Results for effective hole mass, volume per atom, maximum zone-centre phonon frequency without LO shift and effective electron mass of crystals of three elements

For 11 crystals of three elements, the effective hole mass, volume per atom, maximum zone-centre phonon frequency without LO shift and effective electron mass were calculated with PBE+D3(BJ) using VASP, and the values are given below.

| crystal | structure | hole mass (mₑ) | volume per atom (Å³) | max. phonon at Γ, no LO shift (cm⁻¹) | electron mass (mₑ) |
|---|---|---|---|---|---|
| Ag2ICl | P4mm | 0.80 | 25.20 | 163.18 | 0.21 |
| BiTeCl | P6_3mc | 0.70 | 32.39 | 193.81 | 0.20 |
| Zn3Te2Se | P3m1 | 0.19 | 26.33 | 218.88 | 0.09 |
| WTeSe | R3m | 0.96 | 22.07 | 275.74 | 0.43 |
| LiAlBr4 | P-4m2 | 0.58 | 24.44 | 317.60 | 0.22 |
| Ga4Se3S | Pm | 0.26 | 23.69 | 320.16 | 0.13 |
| Al2SbAs | P-4m2 | 0.19 | 25.85 | 360.36 | 0.14 |
| ZnPb3O4 | P4mm | 1.93 | 18.37 | 476.54 | 0.45 |
| HfBrN | R-3m | 0.95 | 18.20 | 602.81 | 0.96 |
| Ag2SO4 | Fddd | 1.28 | 13.81 | 1019.90 | 0.46 |
| MgH2O2 | P-3m1 | 1.28 | 7.88 | 3748.91 | 0.43 |

Where the effective hole mass is larger, the effective electron mass is mostly larger too. Against the trend, a larger effective hole mass is found for MgH2O2 than for HfBrN (1.28 mₑ and 0.95 mₑ), whereas the effective electron mass of MgH2O2 is smaller: 0.43 mₑ, compared with 0.96 mₑ. Although WTeSe and HfBrN have almost equal effective hole masses (0.96 mₑ and 0.95 mₑ), their effective electron masses are clearly different, at 0.43 mₑ and 0.96 mₑ. The effective electron mass ranges from 0.09 mₑ for Zn3Te2Se to 0.96 mₑ for HfBrN.